Calculated with LDA in FLEUR, the Fermi velocity and net spin moment per atom of 8 crystals that contain cobalt are collected in the table below. All geometries come from an earlier relaxation with PBEsol.

| crystal | structure | mean Fermi velocity (×10⁵ m/s) | net moment per atom (μB) |
|---|---|---|---|
| VCo3 | I4/mmm | 2.07 | 0.282 |
| Co2NiRu | Cm | 2.33 | 0.528 |
| CrCo2Si | Heusler | 1.60 | 0.976 |
| CrCo2Ge | Heusler | 1.64 | 0.982 |
| MnCoNiPt | Pmmm | 2.56 | 1.012 |
| CoPd | R-3m | 3.49 | 1.060 |
| CoO | rock salt | 1.61 | 1.189 |
| FeCo2Ge | Heusler | 2.15 | 1.260 |

Fermi velocity and net spin moment per atom do not appear to be related in any clear way here. At the top of the Fermi velocity range sits CoPd with 3.49 ×10⁵ m/s. At the bottom is CrCo2Si with 1.60 ×10⁵ m/s.